Computed density, mean nearest-neighbour distance and electronic permittivity of crystals that contain iodine

We run VASP 6.6.1 with PBE on 14 crystals that contain iodine and report their calculated density, mean nearest-neighbour distance and electronic permittivity in the table.

| crystal | density (g/cm³) | mean nearest-neighbour distance (Å) | electronic relative permittivity |
|---|---|---|---|
| CsRbICl (R3m) | 3.3 | 3.5458 | 2.56 |
| Cd4P6ICl (C2) | 4.6 | 2.4496 | 9.57 |
| Li4ICl3 (Pm-3m) | 2.7 | 2.7147 | 3.21 |
| TlI (zinc blende) | 4.4 | 3.4391 | 3.44 |
| CsTlIBr (P4/mmm) | 4.5 | 3.5807 | 3.51 |
| LiI (NiAs type) | 4.1 | 3.0041 | 4.17 |
| SrMgI4 (R-3m) | 4.3 | 3.0281 | 4.49 |
| Ba2I2O (Cmmm) | 5.0 | 3.0751 | 4.19 |
| PbIF (P4/nmm) | 6.6 | 2.8571 | 5.12 |
| BaBIF4 (F-43m) | 4.2 | 1.9973 | 2.82 |
| Rb2IBr (P4/mmm) | 3.8 | 3.7365 | 2.99 |
| LiI (wurtzite) | 3.3 | 2.7878 | 3.16 |
| Na3AgI4 (P-43m) | 3.3 | 2.9652 | 3.00 |
| LaI3 (P6_3/m) | 5.2 | 3.2921 | 5.38 |

Of all entries, Cd4P6ICl has the highest electronic permittivity, at 9.57, and CsRbICl has the lowest, at 2.56. A higher electronic permittivity tends to go with a higher density in this set. One exception involves Li4ICl3 and BaBIF4. The electronic permittivity of Li4ICl3 is higher (3.21 against 2.82), but its density is lower (2.7 g/cm³ against 4.2 g/cm³). The tendency also fails for Cd4P6ICl and PbIF. Here Cd4P6ICl reaches 9.57 in electronic permittivity against 5.12 for PbIF, so its electronic permittivity is higher, yet its density is lower, with 4.6 g/cm³ against 6.6 g/cm³.